The table below gives the mean nearest-neighbour distance, density and basal-plane phonon-limited resistivity at 300 K of 10 crystals that contain molybdenum, calculated with PBEsol in the unnamed plane-wave code. The column for mean atomic mass follows from each formula alone and is independent of the calculations.

```
crystal            mean nearest-neighbour distance (Å)  density (g/cm³)  basal-plane phonon-limited resistivity at 300 K (μΩ cm)  mean atomic mass (u)
Al5Mo (R-3c)                                      2.71             4.21                                                       21                 38.48
Al5RhWMo (P4/mmm)                                 2.70             7.30                                                       61                 64.70
Ir3Mo (P-6m2)                                     2.69            19.53                                                       11                168.15
Zn3Mo (P6_3/mmc)                                  2.67             8.73                                                       28                 73.02
Rh3Mo (P6_3/mmc)                                  2.67            12.18                                                       18                101.17
Ru5Mo (P-6m2)                                     2.64            12.19                                                       12                100.22
Ni4Mo (I4/m)                                      2.50             9.79                                                       36                 66.14
TaCo6Mo (P-6m2)                                   2.45            11.58                                                       17                 78.81
VMoC2 (P-3m1)                                     2.12             7.32                                                       34                 42.73
VMo2N3 (R32)                                      2.11             8.39                                                       14                 47.48
```

- In terms of basal-plane phonon-limited resistivity at 300 K, Al5RhWMo (61 μΩ cm) and Ir3Mo (11 μΩ cm) mark the two ends of the range.
- As a rule, though not without exceptions, the crystals with a higher density are those with a lower basal-plane phonon-limited resistivity at 300 K.
- Ni4Mo and Al5Mo illustrate an exception: the density of Ni4Mo (9.79 g/cm³) is higher than that of Al5Mo (4.21 g/cm³), but the basal-plane phonon-limited resistivity at 300 K of Ni4Mo (36 μΩ cm) is higher than that of Al5Mo (21 μΩ cm).
- In the same way, although the density of Rh3Mo (12.18 g/cm³) is higher than that of VMo2N3 (8.39 g/cm³), the basal-plane phonon-limited resistivity at 300 K of Rh3Mo (18 μΩ cm) is higher than that of VMo2N3 (14 μΩ cm).
- Al5RhWMo and VMoC2 have almost the same density (7.30 g/cm³ and 7.32 g/cm³) but a clearly different basal-plane phonon-limited resistivity at 300 K (61 μΩ cm and 34 μΩ cm).